### Table of volume per atom, bulk modulus and shear modulus: crystals of space group Immm that contain oxygen

For 9 crystals of space group Immm that contain oxygen I calculated the volume per atom, bulk modulus and shear modulus with PET-OMat-S, using UPET 0.3.1. The results are in the table.

| crystal | volume per atom (Å³) | bulk modulus (GPa) | shear modulus (GPa) |
|---|---|---|---|
| Si3SnO8 | 9.17 | 231.18 | 139 |
| Ti3NbO8 | 11.12 | 207.83 | 98 |
| Ti2NbVO8 | 11.17 | 198.87 | 89 |
| TiIr2WO8 | 11.22 | 238.63 | 93 |
| NbV2SnO8 | 11.50 | 179.34 | 89 |
| MoSn3O8 | 12.44 | 184.75 | 71 |
| Ca2CoO3 | 12.53 | 115.25 | 65 |
| Zr3HfO8 | 12.99 | 199.28 | 88 |
| Sr3Ni2O5 | 14.23 | 91.25 | 54 |

The volume per atom ranges from 9.17 Å³ for Si3SnO8 to 14.23 Å³ for Sr3Ni2O5. On the whole, the volume per atom is smaller where the shear modulus is higher. An exception is TiIr2WO8: its shear modulus is higher than that of Ti2NbVO8 (93 GPa against 89 GPa), yet its volume per atom is larger (11.22 Å³ against 11.17 Å³).